Results for films with (111) faces: work function, surface energy, mean nearest-neighbour distance and density of states near the Fermi level

Below are 9 films with (111) faces, each with its work function, surface energy, mean nearest-neighbour distance and density of states near the Fermi level as calculated with LDA in VASP.

| crystal | crystal structure | film | work function (eV) | surface energy (J/m²) | mean nearest-neighbour distance (Å) | DOS within 0.2 eV of the Fermi level (states/eV per atom) |
|---|---|---|---|---|---|---|
| Au(111) | fcc | 4.7 Å | 5.867 | 1.11 | 2.866 | 0.3 |
| Mg3Cd(111) | Cu3Au type | 10.0 Å | 4.077 | 0.63 | 3.052 | 0.5 |
| CoSi2(111) | fluorite | 12.2 Å | 5.183 | 1.79 | 2.271 | 0.5 |
| Sn(111) | fcc | 8.2 Å | 3.935 | 0.48 | 3.155 | 0.6 |
| PtSn2(111) | fluorite | 3.8 Å | 4.281 | 0.81 | 2.745 | 0.7 |
| W(111) | bcc | 7.4 Å | 4.602 | 4.15 | 2.560 | 0.8 |
| LuMg3(111) | Cu3Au type | 7.8 Å | 3.776 | 0.98 | 3.155 | 0.9 |
| FeNi3(111) | Cu3Au type | 6.0 Å | 5.443 | 2.58 | 2.411 | 1.1 |
| Ni(111) | fcc | 9.9 Å | 5.505 | 2.52 | 2.407 | 1.7 |

The surface energy ranges from 0.48 J/m² for Sn(111) to 4.15 J/m² for W(111). The table shows a tendency for the surface energy to decrease as the mean nearest-neighbour distance increases. W(111) departs from this tendency: its mean nearest-neighbour distance is larger than that of CoSi2(111) (2.560 Å against 2.271 Å), yet its surface energy is higher (4.15 J/m² against 1.79 J/m²).